**Results: mean nearest-neighbour distance, minimum optical phonon frequency, maximum zone-centre phonon frequency without LO shift and band gap for crystals that contain bismuth**

I ran PBE+D3 calculations in CP2K for 11 crystals that contain bismuth and collected their mean nearest-neighbour distance, minimum optical phonon frequency, maximum zone-centre phonon frequency without LO shift and band gap in the table below.

| crystal | structure | mean nearest-neighbour distance (Å) | min. optical phonon at Γ (cm⁻¹) | max. phonon at Γ, no LO shift (cm⁻¹) | band gap (eV) |
|---|---|---|---|---|---|
| Ca4BiAs | I4mm | 3.09 | 68 | 231.64 | 0.00 |
| BaLiBi | P-62m | 3.33 | 45 | 251.75 | 0.47 |
| Bi4P | I4/mmm | 3.20 | 27 | 93.50 | 0.00 |
| LuBiO3 | P3m1 | 2.30 | 74 | 470.34 | 1.53 |
| Bi4Sb | I4/mmm | 3.36 | 39 | 75.58 | 0.00 |
| CuBiO2 | P3m1 | 2.13 | −174 | 383.53 | 0.88 |
| Li3Bi | Fm-3m | 2.86 | 173 | 328.80 | 0.33 |
| AlGaBi2 | P3m1 | 2.77 | 52 | 280.88 | 0.00 |
| Bi3Te2S | P-3m1 | 3.02 | 17 | 204.54 | 0.00 |
| Bi4PIO4 | C2/m | 2.45 | −46 | 457.01 | 0.27 |
| AlGa2BiAs2 | I-4m2 | 2.54 | 76 | 343.84 | 0.00 |

As a rule in this table, a larger mean nearest-neighbour distance goes together with a lower maximum zone-centre phonon frequency without LO shift. I note BaLiBi against Bi3Te2S as an exception: the mean nearest-neighbour distance is 3.33 Å vs. 3.02 Å, so the mean nearest-neighbour distance of BaLiBi is larger, while its maximum zone-centre phonon frequency without LO shift, 251.75 cm⁻¹, is higher than the 204.54 cm⁻¹ I get for Bi3Te2S. Similar mean nearest-neighbour distance does not mean similar maximum zone-centre phonon frequency without LO shift here: BaLiBi (3.33 Å, 251.75 cm⁻¹) and Bi4Sb (3.36 Å, 75.58 cm⁻¹).

Measured band gaps are usually larger than those calculated with PBE+D3. A negative entry in the phonon column marks an imaginary frequency. I take that as a sign that this form of the structure is not stable.